The table lists the maximum atomic spin moment and maximum gap near the Fermi level of 12 point defects in crystals that contain lanthanum, as calculated with r2SCAN in VASP 6.6.1.

| crystal | crystal structure | defect | max. spin moment of an atom (μB) | max. gap near the Fermi level (eV) |
|---|---|---|---|---|
| LaFe2BiO6 | R3 | Pb-doped, cell of 30 atoms | 3.973 | 0.68 |
| LaCrO3 | R-3c | Co-doped, cell of 40 atoms | 2.946 | 1.19 |
| LaAlO3 | R-3c | 12.5% Ni | 0.975 | 1.84 |
| La5YO9 | Cm | La vacancy (site 1 of 5), cell of 44 atoms | 0.634 | 3.95 |
| Cs2NaLaCl6 | Fm-3m | Te-doped, cell of 30 atoms | 0.467 | 3.31 |
| La2TaNbO8 | P2 | Ta interstitial, cell of 25 atoms | 0.411 | 2.50 |
| LaNbO4 | I4_1/a | Nb interstitial, cell of 25 atoms | 0.404 | 2.61 |
| LaGaO3 | R-3c | 16.7% P | 0.334 | 1.11 |
| LaScSi2O7 | C2 | La interstitial, cell of 34 atoms | 0.210 | 4.04 |
| LaYO3 | R32 | Sr-doped, cell of 30 atoms | 0.122 | 4.41 |
| LaOF | R-3m | F vacancy, cell of 23 atoms | 0.074 | 3.03 |
| La2MgGeO6 | R-3 | Al-doped, cell of 40 atoms | 0.060 | 4.84 |

Crystals with a larger maximum gap near the Fermi level tend to have a smaller maximum atomic spin moment. Against the trend, a larger maximum gap near the Fermi level is found for the La vacancy in La5YO9 than for LaGaO3 with 16.7% P (3.95 eV and 1.11 eV), whereas the maximum atomic spin moment of the La vacancy in La5YO9 is larger: 0.634 μB, compared with 0.334 μB.